## Calculated density, Young's modulus and elastic constant C13 for crystals of three elements

With PET-OMAD-S in UPET 0.3.1, we calculate the density, Young's modulus and elastic constant C13 of 8 crystals of three elements and list them below.

| crystal | density (g/cm³) | Young's modulus (GPa) | C13 (GPa) |
|---|---|---|---|
| NaLiTe (P4/nmm) | 3.568 | 36.15 | 15.06 |
| Ga2PdSi2 (P-3m1) | 5.834 | 71.67 | 62.58 |
| Al3NiCu2 (P4/mmm) | 5.923 | 95.20 | 125.53 |
| CdPbS2 (R-3m) | 7.067 | 68.60 | 52.77 |
| BiAsO4 (I4_1/a) | 7.553 | 118.69 | 92.07 |
| Co2RuSi3 (P4/mmm) | 7.587 | 237.99 | 162.84 |
| HfHg2Se4 (I-4) | 7.588 | 28.66 | 18.49 |
| Cu6AsP (P4/mmm) | 8.362 | 103.39 | 111.33 |

Where the elastic constant C13 is higher, the Young's modulus tends to be higher too. Compare Al3NiCu2 and BiAsO4. The elastic constant C13 of Al3NiCu2 is higher, 125.53 GPa against 92.07 GPa, but its Young's modulus is lower: 95.20 GPa against 118.69 GPa. Co2RuSi3 has the highest Young's modulus in the table, 237.99 GPa, and HfHg2Se4 has the lowest Young's modulus, 28.66 GPa.